**Computed bulk moduli of crystals of the CsCl type**

The table covers 8 crystals of the CsCl type. Their bulk moduli were not measured but calculated, using LDA as implemented in the unnamed plane-wave code. The mean atomic mass was worked out from the formula and was not part of the computed results.

```
crystal  mean atomic mass (u)  bulk modulus (GPa)
NiTi                       53                 191
TiCo                       53                 210
RuAl                       64                 232
AlPd                       67                 183
YRh                        96                 132
YAu                       143                 105
AuCd                      155                 133
HoIr                      179                 153
```

The bulk modulus ranged from 105 GPa for YAu to 232 GPa for RuAl. In most pairs of crystals, the one with the higher mean atomic mass had the lower bulk modulus. An example that did not follow was HoIr against YRh. The mean atomic mass was 179 u for HoIr and 96 u for YRh, yet the bulk modulus of HoIr (153 GPa) was higher than that of YRh (132 GPa).